Table of calculated change in volume per atom and distance to the site's neighbours for point defects in crystals that contain germanium

The table below lists the change in volume per atom and distance to the site's neighbours of 13 point defects in crystals that contain germanium, calculated at the PET-OMat-S level with UPET 0.3.1.

| crystal | crystal structure | defect | change in volume (%) | mean distance to neighbours (Å) |
|---|---|---|---|---|
| NaAlGe | P4/nmm | 25% Hf | -5.44 | 3.23 |
| FeGe2 | I4/mcm | Sb-doped, cell of 24 atoms | 2.28 | 2.98 |
| Sc4Ge3 | I-43d | Si-doped, cell of 28 atoms | -0.28 | 2.85 |
| Si5Ge3 | P-43m | 10% Sb | 4.18 | 2.62 |
| SiGe5 | P-3m1 | 3.33% In | 1.30 | 2.61 |
| Co4SiGe3 | R3 | 12.5% Fe, −1% biaxial strain in the (0001) plane | -0.10 | 2.60 |
| Si4GeSn3 | P-43m | 12.5% Ga | 0.92 | 2.59 |
| Co4SiGe | Pmc2_1 | 6.25% Fe | 0.33 | 2.56 |
| Si2GeC | R3m | 7.14% Sb | 4.69 | 2.53 |
| Ge7Sn | Pmm2 | Ga-doped, cell of 32 atoms | -1.53 | 2.49 |
| Si11Ge | Cm | Ga-doped, cell of 36 atoms | 0.75 | 2.40 |
| SiGe2Sn | P3m1 | C-doped, cell of 36 atoms | -3.44 | 2.12 |
| Si3GeO8 | C2/m | 12.5% N | 1.53 | 1.85 |

The distance to the site's neighbours ranges from 1.85 Å for Si3GeO8 with 12.5% N to 3.23 Å for NaAlGe with 25% Hf. The change in volume per atom does not follow the distance to the site's neighbours in any evident way across this set. With distances to the site's neighbours of 2.56 Å and 2.53 Å, Co4SiGe with 6.25% Fe and Si2GeC with 7.14% Sb are nearly alike in this respect, whereas their changes in volume per atom, 0.33 % and 4.69 %, are clearly not. The 9 crystals that contain silicon have a mean distance to the site's neighbours of 2.43 Å, while the remaining ones average 2.89 Å.